# Surface energy, density of states near the Fermi level and work function for a set of films with (11-20) faces

We calculated the surface energy, density of states near the Fermi level and work function of 11 films with (11-20) faces with PBE, using Quantum ESPRESSO 7.5, and collected the results in the table below.

```
crystal         crystal structure    film  surface energy (J/m²)  DOS within 0.2 eV of the Fermi level (states/eV per atom)  work function (eV)
MgFeB4(11-20)              P6/mmm   6.0 Å                  1.840                                                        0.3               4.439
WMoN2(11-20)                 P3m1   7.3 Å                  1.252                                                        0.5               4.173
Al(11-20)                     hcp   9.9 Å                  0.968                                                        0.5               4.060
TiVC2(11-20)                 R-3m   4.5 Å                  3.414                                                        0.6               4.190
Nb4PC2S(11-20)              P-6m2   8.3 Å                  2.167                                                        0.6               4.134
MoP(11-20)                WC type   9.7 Å                  2.389                                                        0.9               4.565
TiAl(11-20)               WC type   7.2 Å                  1.516                                                        0.9               3.373
YCd2(11-20)                P6/mmm  12.4 Å                  0.992                                                        1.0               3.981
AuPd(11-20)                  R-3m   4.3 Å                  1.329                                                        1.1               5.030
TiCu(11-20)               WC type   8.1 Å                  1.511                                                        1.2               3.200
Pt(11-20)                     hcp   6.9 Å                  1.728                                                        1.7               4.996
```

Looking at the density of states near the Fermi level, Pt(11-20) comes out on top with 1.7 states/eV per atom, and MgFeB4(11-20) comes last with 0.3 states/eV per atom. The work function does not follow the density of states near the Fermi level in any obvious way here.